**Table of Debye temperature and density for crystals of four elements**

Calculations with MACE-MPA-0+D3(BJ) in MACE 0.3.16 gave the Debye temperature and density of 14 crystals of four elements, which are collected in the table below. Unlike the other columns, the mean atomic mass was taken from the formula rather than calculated.

| crystal | structure | mean atomic mass (u) | elastic Debye temperature (K) | density (g/cm³) |
|---|---|---|---|---|
| Al2In2Sb3P | Pmm2 | 85.0 | 230.4 | 4.9 |
| Na2Sb2Te3Se | Pm | 93.9 | 197.7 | 5.4 |
| CsRbNi2Cl6 | P-6m2 | 54.8 | 199.3 | 3.5 |
| Ba3ZrHf2O9 | Cmmm | 66.9 | 483.6 | 7.5 |
| Hg8Te6SeS | Pmm2 | 155.1 | 128.7 | 7.7 |
| Ga4Sb2AsP | Pm | 78.5 | 289.8 | 5.2 |
| CdHgSeS | P3m1 | 106.0 | 146.0 | 6.4 |
| Ge2SnS5O | P1 | 48.9 | 236.8 | 3.6 |
| AlGaIn2O6 | P-3m1 | 42.2 | 529.1 | 6.1 |
| CaSbAsO6 | P312 | 37.0 | 508.1 | 4.9 |
| KLiTa2O6 | Cmmm | 50.4 | 553.0 | 6.7 |
| Ce2CdSnO6 | R3 | 60.7 | 282.4 | 6.6 |
| AlInCu2O4 | C2/m | 41.6 | 433.3 | 5.7 |
| SiGeSn2O8 | Imm2 | 38.8 | 586.9 | 6.1 |

On the whole, where the Debye temperature was higher, the mean atomic mass was lower. One exception was Ba3ZrHf2O9, whose Debye temperature of 483.6 K was higher than the 236.8 K of Ge2SnS5O, while its mean atomic mass, 66.9 u, was higher than that of Ge2SnS5O, 48.9 u. The tendency was likewise broken by Ga4Sb2AsP relative to CsRbNi2Cl6. With 289.8 K, the Debye temperature of Ga4Sb2AsP was higher than the 199.3 K of CsRbNi2Cl6, whereas the mean atomic mass of Ga4Sb2AsP was higher, at 78.5 u compared with 54.8 u. A mean Debye temperature of 451.6 K was found for the 8 crystals that contain oxygen, against 198.7 K for the rest.